The workflow computed density and formation energy for 9 crystals of space group P3m1 that contain selenium. It used PBEsol as the method and the unnamed code as the program. The results are collected in the following table. Mean atomic masses are taken from the chemical formulas. They are not outputs of the calculations.

```
crystal       mean atomic mass (u)  density (g/cm³)  formation energy (eV/atom)
Cd4Hg2Te3Se3                122.54              6.5                       −0.36
BeCd5Te4Se2                 103.28              5.7                       −0.39
Zn5HgTe3Se3                  95.60              6.1                       −0.44
Cd6TeSeS4                    84.11              5.2                       −0.56
Mg3Hg3SeS5                   76.16              5.2                       −0.79
NiCuSe2                      70.05              6.5                       −0.14
Zn2SeS                       60.45              4.8                       −0.73
MgZn3Se2S2                   55.31              4.3                       −0.88
Mg3Cu3SeS5                   41.90              3.5                       −0.72
```

- For NiCuSe2, the formation energy is −0.14 eV/atom. No other crystal in the table reaches this value. At the other end, MgZn3Se2S2 has the lowest formation energy, −0.88 eV/atom.
- Crystals with a higher formation energy mostly have a higher density as well.
- Mg3Cu3SeS5 and Mg3Hg3SeS5 are an example of an exception. Although the formation energy of Mg3Cu3SeS5 is higher, at −0.72 eV/atom against −0.79 eV/atom, its density is lower, at 3.5 g/cm³ against 5.2 g/cm³.
- For Zn2SeS the formation energy is −0.73 eV/atom, and for Mg3Cu3SeS5 it is −0.72 eV/atom. These are close. The density is 4.8 g/cm³ and 3.5 g/cm³, which is a clear difference.